We calculated the Grüneisen parameter and Young's modulus of 7 crystals of space group P4_2/mnm using PBEsol as implemented in Quantum ESPRESSO 7.5. The table below collects the values.

| crystal | Grüneisen parameter at 300 K | Young's modulus (GPa) |
|---|---|---|
| BeO | 0.88 | 318 |
| GaN | 0.76 | 225 |
| AlN | 0.70 | 247 |
| Ge | 0.66 | 86 |
| InP | 0.49 | 60 |
| MgS | 0.34 | 23 |
| CdO | −0.02 | 38 |

At one end of the range was BeO, with a Young's modulus of 318 GPa. At the other was MgS, with 23 GPa. Where the Young's modulus was higher, the Grüneisen parameter was usually larger too. Not every pair followed this tendency. AlN had the higher Young's modulus (247 GPa against 225 GPa for GaN), yet its Grüneisen parameter was smaller: 0.70 against 0.76.